For 10 films that contain hafnium, we calculated the density of states near the Fermi level, surface energy and mean nearest-neighbour distance with PBEsol, using VASP. The results are given below.

| crystal | crystal structure | film | DOS within 0.2 eV of the Fermi level (states/eV per atom) | surface energy (J/m²) | mean nearest-neighbour distance (Å) |
|---|---|---|---|---|---|
| HfRe2(10-10) | P6_3/mmc | 13.6 Å | 0.8 | 3.1 | 2.680 |
| HfNbN2(001) | Pmmn | 5.3 Å | 0.6 | 2.4 | 2.144 |
| HfTiSi2(010) | P2_1/m | 5.5 Å | 0.5 | 2.1 | 2.478 |
| HfSi(100) | Pnma | 10.3 Å | 0.5 | 2.7 | 2.538 |
| HfSi2(100) | Fddd | 5.0 Å | 0.4 | 2.1 | 2.505 |
| HfN(110) | rock salt | 12.7 Å | 0.4 | 3.0 | 2.188 |
| Zr2Hf3N5(010) | Immm | 4.5 Å | 0.4 | 1.7 | 2.205 |
| HfPtSi2(010) | Pmn2_1 | 11.4 Å | 0.4 | 2.0 | 2.497 |
| Hf3C2N(110) | I4/mmm | 4.6 Å | 0.3 | 2.0 | 2.192 |
| Hf4NbC3N2(010) | Imm2 | 9.0 Å | 0.2 | 1.8 | 2.176 |

Crystals with a higher density of states near the Fermi level tend to have a higher surface energy as well. Compared with HfN(110), HfTiSi2(010) has a higher density of states near the Fermi level (0.5 states/eV per atom against 0.4 states/eV per atom) but a lower surface energy (2.1 J/m² against 3.0 J/m²), contrary to the trend. The surface energy is highest for HfRe2(10-10) (3.1 J/m²) and lowest for Zr2Hf3N5(010) (1.7 J/m²).